### Calculated effective hole mass and band gap for crystals of four elements

For 6 crystals of four elements, the effective hole mass and band gap given here were computed with r2SCAN, using VASP. The crystal structures used here had been relaxed beforehand with PBEsol. No calculation lies behind the mean atomic mass, which is determined by the composition given in the formula.

```
crystal             mean atomic mass (u)  hole mass (mₑ)  band gap (eV)
ZrHfSi2O8 (Amm2)                   37.82           1.493           3.56
MgGa2GeN4 (I-4)                    36.55           0.526           2.46
NbGaPb2O6 (Amm2)                   67.30           0.567           2.39
Ba2WPbO6 (I4/m)                    76.17           0.406           2.18
ZrSn2PbO6 (Fm-3m)                  63.18           0.501           2.16
Zn2Cd4Se3S3 (P3m1)                 76.12           0.390           1.24
```

- Of the crystals in the table, ZrHfSi2O8 has the largest band gap, at 3.56 eV, and Zn2Cd4Se3S3 has the smallest, at 1.24 eV.
- There is a broad tendency for the effective hole mass to follow the band gap, so that a larger band gap mostly comes with a larger effective hole mass.
- Compare MgGa2GeN4 with NbGaPb2O6. The former has the larger band gap, 2.46 eV against 2.39 eV, but its effective hole mass is smaller, 0.526 mₑ against 0.567 mₑ.